Crystals that contain arsenic compared by formation energy, minimum optical phonon frequency and density

Each row is one of 12 crystals that contain arsenic. The columns give formation energy, minimum optical phonon frequency and density. Every value was calculated with PET-OMat-S+D3(BJ), using UPET.

| crystal | structure | formation energy (eV/atom) | min. optical phonon at Γ (cm⁻¹) | density (g/cm³) |
|---|---|---|---|---|
| Cs2Cd3As2Se | P6/mmm | 0.1919 | −34 | 2.8 |
| Al3B3As4P2 | Amm2 | 0.4212 | −206 | 3.3 |
| Al6SbAs3P2 | Cm | −0.3810 | 68 | 3.5 |
| AlB7As8 | Imm2 | 0.5641 | −236 | 3.8 |
| MgGeAs2 | I-42d | −0.2095 | 63 | 4.2 |
| AlGa2BAs4 | Pm | −0.1296 | 48 | 4.9 |
| In3AsP2 | Cm | −0.1742 | 43 | 5.0 |
| BAs | wurtzite | −0.0080 | 122 | 5.2 |
| Ga3BSbAs3 | Cm | −0.0094 | 39 | 5.4 |
| As4Te3S3 | Cm | −0.0766 | 14 | 5.4 |
| Ga2CdSnAs4 | I-42m | −0.1544 | 38 | 5.4 |
| SbAsTe2S | R3m | −0.1372 | 47 | 6.0 |

The minimum optical phonon frequency and the formation energy tend to move in opposite directions. Crystals with a higher minimum optical phonon frequency mostly have a lower formation energy. BAs and In3AsP2 form an exception. BAs has a higher minimum optical phonon frequency (122 cm⁻¹ against 43 cm⁻¹). Its formation energy is higher all the same (−0.0080 eV/atom against −0.1742 eV/atom). The highest minimum optical phonon frequency belongs to BAs, at 122 cm⁻¹. The lowest belongs to AlB7As8, at −236 cm⁻¹.

A negative frequency in this table stands for an imaginary frequency. An imaginary frequency means the structure is not stable in this form.